The density of states near the Fermi level and outward shift of the neighbours of some palladium vacancies

The table gives calculated values for 15 palladium vacancies. It shows the density of states near the Fermi level and outward shift of the neighbours. We used PBE in the unnamed code for all of them.

| crystal | crystal structure | defect | DOS within 0.4 eV of the Fermi level (states/eV per atom) | mean outward shift of neighbours (Å) |
|---|---|---|---|---|
| BaPd2As2 | I4/mmm | Pd vacancy, cell of 24 atoms | 0.5 | 0.064 |
| PdPtSi | P-62m | Pd vacancy, cell of 26 atoms | 0.2 | -0.015 |
| Au3Pd | Cu3Au type | Pd vacancy, cell of 31 atoms | 0.4 | -0.032 |
| MnZnPd4 | P2_1/m | Pd vacancy (next to 1 Mn, 8 Pd and 4 Zn), cell of 23 atoms | 0.4 | -0.043 |
| MnFePd6 | Fm-3m | Pd vacancy, cell of 31 atoms | 0.8 | -0.045 |
| Pd2Rh | CdI2 type | Pd vacancy, cell of 26 atoms | 1.7 | -0.048 |
| FePd | R-3m | Pd vacancy, cell of 31 atoms | 1.0 | -0.051 |
| PdPtGe2 | Pmn2_1 | Pd vacancy, cell of 31 atoms | 0.3 | -0.081 |
| NiPd2PtSi4 | Pm | Pd vacancy (next to 2 Pd, 2 Pt and 6 Si), cell of 31 atoms | 0.3 | -0.082 |
| PdPtSiGe | Pmc2_1 | Pd vacancy, cell of 31 atoms | 0.3 | -0.084 |
| NiPdSi2 | P2_1/m | Pd vacancy, cell of 31 atoms | 0.3 | -0.093 |
| LaPd2Ge2 | I4/mmm | Pd vacancy, cell of 24 atoms | 0.6 | -0.100 |
| Pd2Pt2Si3Ge | Pm | Pd vacancy (next to 2 Ge, 4 Pt and 4 Si), cell of 31 atoms | 0.3 | -0.103 |
| Hf2Pd | antifluorite | Pd vacancy, cell of 23 atoms | 1.4 | -0.105 |
| Ni3Pd2Pt3Si4 | Pm | Pd vacancy (12-fold site), cell of 23 atoms | 0.2 | -0.108 |

For these crystals, the outward shift of the neighbours does not follow the density of states near the Fermi level in any clear way. 4 crystals in the table contain germanium. Their mean outward shift of the neighbours is -0.092 Å. The other crystals have a mean outward shift of the neighbours of -0.051 Å.